# Lattice parameter a and density of crystals with the zinc-blende structure

PBEsol+D3(BJ)+ATM calculations in GPAW supplied the lattice parameter a and density of the 10 crystals with the zinc-blende structure in the following table.

| crystal | a (Å) | density (g/cm³) |
|---|---|---|
| CuI | 5.91 | 6.1 |
| MgS | 5.60 | 2.1 |
| ZnSe | 5.58 | 5.5 |
| ZnS | 5.32 | 4.3 |
| HfN | 4.85 | 11.2 |
| BAs | 4.74 | 5.3 |
| GaN | 4.53 | 6.0 |
| BP | 4.50 | 3.1 |
| CrN | 4.34 | 5.4 |
| BN | 3.59 | 3.6 |

CuI shows the largest lattice parameter a in the table (5.91 Å), BN the smallest (3.59 Å). The density and the lattice parameter a show no evident connection here. For the 4 crystals that contain nitrogen, the mean lattice parameter a comes to 4.33 Å. The remaining crystals average 5.28 Å. Each step down the group gives a higher value of lattice parameter a: BN 3.59 Å, BP 4.50 Å, BAs 4.74 Å.